Computed density, lattice parameter b and minimum optical phonon frequency across crystals of space group C2/m that contain selenium

Calculated density, lattice parameter b and minimum optical phonon frequency for 8 crystals of space group C2/m that contain selenium (PBE+D3(BJ), GPAW).

| crystal | density (g/cm³) | b (Å) | min. optical phonon at Γ (cm⁻¹) |
|---|---|---|---|
| ZrSeS | 4.9 | 3.684 | 66.2 |
| GeSeS | 4.9 | 3.517 | 82.1 |
| AsPSe3 | 5.3 | 3.655 | 57.6 |
| SnSeS | 5.3 | 3.752 | 61.5 |
| As2Se3 | 5.6 | 3.747 | 54.1 |
| In2SeS | 5.8 | 4.042 | 41.2 |
| InSe | 6.3 | 4.127 | 50.5 |
| ZrHfSe4 | 6.7 | 3.729 | 59.3 |

- On the whole, crystals with a higher minimum optical phonon frequency have a smaller lattice parameter b, though not without exception.
- Compare SnSeS with AsPSe3: SnSeS has the higher minimum optical phonon frequency (61.5 cm⁻¹ against 57.6 cm⁻¹) but the larger lattice parameter b (3.752 Å against 3.655 Å).
- The highest minimum optical phonon frequency in the table is that of GeSeS (82.1 cm⁻¹), the lowest that of In2SeS (41.2 cm⁻¹).